Calculated distance to the site's neighbours, change in volume per atom and maximum gap near the Fermi level of point defects in crystals that contain boron

To get a feel for how such data can be read, we start from a table of 15 point defects in crystals that contain boron. Their distance to the site's neighbours, change in volume per atom and maximum gap near the Fermi level were calculated with PBE in VASP 6.6.1.

| crystal | crystal structure | defect | mean distance to neighbours (Å) | change in volume (%) | max. gap near the Fermi level (eV) |
|---|---|---|---|---|---|
| Al3GaB2As6 | Cm | Zn-doped, cell of 36 atoms | 2.41 | -0.43 | 0.49 |
| B3PN2 | Cm | Ge-doped, cell of 36 atoms | 1.84 | 4.30 | 0.50 |
| Al2B3PN4 | Imm2 | 16.7% Si | 1.83 | 4.19 | 0.61 |
| BAs | I-4m2 | 25% C, −0.8% biaxial strain in the (001) plane | 2.08 | -1.03 | 0.65 |
| B4P3N | P-43m | Se-doped, cell of 32 atoms | 2.07 | 1.52 | 0.70 |
| B2SbAs | R3m | Ge-doped, cell of 28 atoms | 2.10 | -2.16 | 0.73 |
| BP | zinc blende | Si-doped, cell of 54 atoms | 2.02 | 0.27 | 1.17 |
| InBO3 | R-3c | 25% Si | 1.60 | 7.01 | 1.78 |
| NaMgBO3 | C2/c | 16.7% Ge | 1.77 | 5.24 | 2.04 |
| AlGa4B3N8 | Pmm2 | Cd-doped, cell of 32 atoms | 2.11 | 2.50 | 2.13 |
| AlGaB4N6 | P3m1 | 25% Si | 1.82 | 7.56 | 2.17 |
| AlB3N4 | P-4m2 | 8.33% Hg | 2.03 | 8.65 | 2.31 |
| ZrCdB2O6 | R-3 | Si-doped, cell of 40 atoms | 1.65 | 1.76 | 2.44 |
| MgSnB2O6 | R-3 | 12.5% Si | 1.62 | 2.72 | 3.04 |
| SiPbB2O6 | R-3 | Li-doped, cell of 40 atoms | 2.47 | -2.80 | 4.68 |

The change in volume per atom and the distance to the site's neighbours generally move in opposite directions here: where the change in volume per atom is larger, the distance to the site's neighbours is usually smaller. An exception can be found in AlB3N4 with 8.33% Hg and Si-doped ZrCdB2O6. With 8.65 %, AlB3N4 with 8.33% Hg has a larger change in volume per atom than Si-doped ZrCdB2O6 with 1.76 %, yet its distance to the site's neighbours (2.03 Å) is larger than the distance to the site's neighbours of Si-doped ZrCdB2O6 (1.65 Å).